The following table covers 14 crystals that contain indium and gives their longitudinal speed of sound, formation energy, elastic constant C11 and Poisson's ratio as calculated with PBEsol in VASP 6.6.1.

| crystal | structure | longitudinal speed of sound (km/s) | formation energy (eV/atom) | C11 (GPa) | Poisson's ratio |
|---|---|---|---|---|---|
| LiInC | half-Heusler | 5.99 | 0.40 | 243.82 | 0.186 |
| InB2PN2 | I-4m2 | 8.25 | -0.08 | 360.50 | 0.242 |
| GaIn2Sb2P | I-4m2 | 4.03 | -0.10 | 92.82 | 0.281 |
| In3SbAs2 | P3m1 | 3.80 | -0.13 | 85.43 | 0.298 |
| Ga4InSb4P | I-4 | 4.19 | -0.14 | 89.97 | 0.258 |
| InAu2 | I4/mmm | 3.05 | -0.16 | 115.12 | 0.422 |
| Al3In2As3P2 | R3m | 5.31 | -0.35 | 124.23 | 0.281 |
| AlIn3N4 | P-43m | 6.13 | -0.36 | 198.45 | 0.312 |
| InCuO | P4_322 | 2.97 | -0.45 | 59.22 | 0.469 |
| AlInPt | half-Heusler | 4.12 | -0.60 | 162.68 | 0.392 |
| LiInSe2 | P-4m2 | 3.45 | -0.83 | 70.28 | 0.330 |
| Lu2InN3 | P-3m1 | 5.52 | -1.25 | 360.30 | 0.249 |
| Sc3Al2InN6 | P31m | 7.39 | -1.36 | 260.86 | 0.334 |
| La3InO | Pm-3m | 4.19 | -1.50 | 134.75 | 0.268 |

A higher elastic constant C11 usually goes with a higher longitudinal speed of sound in this set. The trend fails for InAu2 against In3SbAs2: InAu2 leads in elastic constant C11 (115.12 GPa against 85.43 GPa), but its longitudinal speed of sound is lower (3.05 km/s against 3.80 km/s). Similar elastic constants C11, 360.50 GPa for InB2PN2 and 360.30 GPa for Lu2InN3, go with distinct longitudinal speeds of sound, 8.25 km/s and 5.52 km/s.

Calculations of this kind do not show whether all of these crystals can be made, and some of them exist only on paper.